For 8 crystals of space group P4/mmm, the elastic constant C12, elastic constant C11 and shear modulus were computed at the MACE-MPA-0 level with MACE. The results are collected in the table.

| crystal | C12 (GPa) | C11 (GPa) | shear modulus (GPa) |
|---|---|---|---|
| InPbO2 | 54.9 | 101.3 | 29.76 |
| Sc2AlGaN4 | 71.7 | 417.2 | 123.56 |
| Sr2TiZnO6 | 84.5 | 182.4 | 52.47 |
| Ti2TaNbRu4 | 129.1 | 346.6 | 65.35 |
| FeAuPd6 | 140.8 | 198.0 | 56.39 |
| Ti4Cu3Ir | 142.3 | 144.9 | 25.10 |
| ZnFeCo2 | 143.4 | 243.9 | 85.18 |
| ZrTiN2 | 206.7 | 417.3 | 124.89 |

Where the shear modulus is higher, the elastic constant C11 is, as a rule, higher too. This tendency is not followed by InPbO2 and Ti4Cu3Ir. Although InPbO2 has the higher shear modulus (29.76 GPa against 25.10 GPa), its elastic constant C11 is lower (101.3 GPa against 144.9 GPa). Of all entries, the elastic constant C11 is highest for ZrTiN2 (417.3 GPa) and lowest for InPbO2 (101.3 GPa).